**Results for films with (010) faces: ionisation energy, electron affinity, minimum direct gap and surface energy**

For 19 films with (010) faces, the ionisation energy, electron affinity, minimum direct gap and surface energy were calculated with r2SCAN, using the unnamed code. The values are collected below.

```
crystal           crystal structure    film  ionisation energy (eV)  electron affinity (eV)  minimum direct gap (eV)  surface energy (J/m²)
SiO2(010)                    Pna2_1   7.1 Å                     8.2                    3.91                     4.36                    2.2
SiGeSnN4(010)                P2_1/m   6.3 Å                     6.1                    5.11                     1.01                    2.0
Na2HfZnO4(010)                 C2/m   6.3 Å                     5.1                    2.30                     3.07                    1.4
YGaIn2N4(010)                    Cm   8.9 Å                     4.5                    3.57                     0.92                    1.3
SnSiO4(010)                    Cmmm   6.4 Å                     7.8                    5.47                     2.39                    1.2
MgZn2O3(010)                 Cmc2_1  17.0 Å                     6.4                    4.26                     2.15                    1.1
TiO2(010)                      Pbca   9.3 Å                     8.2                    5.20                     3.04                    1.1
Li2O(010)                      Pnma   9.3 Å                     4.0                    0.94                     3.02                    0.9
AlGaIn2P4(010)                   Cm   8.0 Å                     5.6                    3.98                     1.96                    0.8
LaTaO4(010)                    P2/c  11.3 Å                     7.0                    2.61                     4.47                    0.7
Cd2Ag3BiO6(010)                C2/m  10.1 Å                     5.2                    4.97                     0.21                    0.6
ZnSnAsP(010)                     Cc   4.1 Å                     5.4                    4.21                     1.56                    0.6
BaH2(010)                      Pnma   6.2 Å                     3.9                    0.60                     3.31                    0.5
Cd4PbS5(010)                   C2/m   3.9 Å                     5.8                    3.57                     2.21                    0.4
SrN6(010)                      Fddd  14.4 Å                     5.8                    1.97                     4.01                    0.4
BaMgF4(010)                  Cmc2_1  14.6 Å                     8.5                    0.91                     7.61                    0.4
InCdAgSe3(010)                   Cm  10.7 Å                     5.7                    4.44                     1.28                    0.3
Ag2SiSe3(010)                Cmc2_1  10.8 Å                     5.5                    4.10                     1.61                    0.2
Mg2Zn4Te3S3(010)                 Cm  18.5 Å                     5.5                    3.67                     1.87                    0.2
```

There is no clear connection here between the surface energy and the electron affinity. Averaged over the 4 crystals that contain silicon, the surface energy is 1.4 J/m². Over the rest it is 0.7 J/m².